On the surface energy and mean nearest-neighbour distance of films with (11-20) faces

The table lists the surface energy and mean nearest-neighbour distance of 8 films with (11-20) faces, calculated with PET-MAD-S 1.6 in UPET.

\begin{tabular}{lrrrr}
\hline
crystal & crystal structure & film & surface energy (J/m²) & mean nearest-neighbour distance (Å) \\
\hline
Cd5Te2Se2S(11-20) & R3m & 6.7 Å & 0.3 & 2.627 \\
RhF3(11-20) & R-3c & 7.3 Å & 1.4 & 1.941 \\
AlInSbAs(11-20) & P3m1 & 4.3 Å & 0.5 & 2.504 \\
LiAgF2(11-20) & P6\_3/mmc & 7.3 Å & 0.7 & 2.032 \\
Al3GaO6(11-20) & R-3 & 9.7 Å & 1.8 & 1.798 \\
Ga3SbAs2(11-20) & P3m1 & 10.4 Å & 0.6 & 2.476 \\
In2AsN(11-20) & P3m1 & 3.9 Å & 0.3 & 2.180 \\
GeSn2C(11-20) & P3m1 & 7.9 Å & 0.5 & 2.270 \\
\hline
\end{tabular}

A mean surface energy of 0.5 J/m² is found for the 3 crystals that contain arsenic, compared with 0.9 J/m² for the rest. A higher surface energy is, for the most part, accompanied by a smaller mean nearest-neighbour distance. The tendency does not hold for AlInSbAs(11-20) and In2AsN(11-20). Although AlInSbAs(11-20) has a higher surface energy (0.5 J/m², compared with 0.3 J/m²), its mean nearest-neighbour distance is larger: 2.504 Å against 2.180 Å.